Calculations with PBE, performed in GPAW, provide the Fermi velocities of the 9 crystals that contain molybdenum tabulated below. The underlying structures are those obtained from an earlier relaxation with PBEsol. Unlike the other columns, the mean atomic mass is derived from the formula alone and not from the calculations.

```
crystal,mean atomic mass (u),mean Fermi velocity (×10⁵ m/s)
NbMoN (P3m1),67.62,5.402
Mo2AsP (P-6m2),74.45,5.690
NbMoN2 (P3m1),54.22,3.172
Nb2WMo (Cmmm),116.40,6.898
TaWMo2 (Heusler),139.17,7.283
NbW2Mo (Cmm2),139.13,7.242
WMo (R-3m),139.90,6.667
VMo3 (Cmmm),84.70,6.003
VMoC (P3m1),52.97,4.629
```

The Fermi velocity ranges from 3.172 ×10⁵ m/s for NbMoN2 to 7.283 ×10⁵ m/s for TaWMo2. Crystals with a higher Fermi velocity tend to have a higher mean atomic mass as well, although the relation is not strict. The trend does not hold for all pairs. The Fermi velocity of NbW2Mo is higher than that of WMo (7.242 ×10⁵ m/s against 6.667 ×10⁵ m/s), but its mean atomic mass is lower (139.13 u against 139.90 u). Separating out the 4 crystals that contain tungsten gives a mean Fermi velocity of 7.022 ×10⁵ m/s for this subset and 4.979 ×10⁵ m/s for the others.